### Calculated net spin moment per atom and mean nearest-neighbour distance for crystals that contain titanium

The table below lists the net spin moment per atom and mean nearest-neighbour distance of 16 crystals that contain titanium. I calculated all values with PBE in Quantum ESPRESSO.

```
crystal	structure	net moment per atom (μB)	mean nearest-neighbour distance (Å)
Zr2TiAl	R-3m	0.000	2.94
TiBrCl	P4/nmm	0.667	2.79
KTiS2	R-3m	0.237	2.66
La2TiBiO6	P4/mmm	0.061	2.20
Ti2Nb3CrN6	Cm	0.154	2.11
Sr2TiRuO6	I4/m	0.200	2.10
BaTi3O6	P4/mmm	0.174	2.09
TiCrC2	P4/mmm	0.355	2.09
Ca2TiMnO6	P4/mmm	0.300	2.04
TiFe2BiO6	R3	0.014	2.00
TiCrO3	R32	0.400	1.99
TiCrO3	R3c	0.400	1.99
ScTiFe2O6	R3	0.900	1.97
LiTiPbH6	F-43m	0.056	1.93
TiVO4	Pmn2_1	0.167	1.87
TiVO4	Cmcm	0.157	1.78
```

Knowing the net spin moment per atom of a crystal in this table does not help much in guessing its mean nearest-neighbour distance.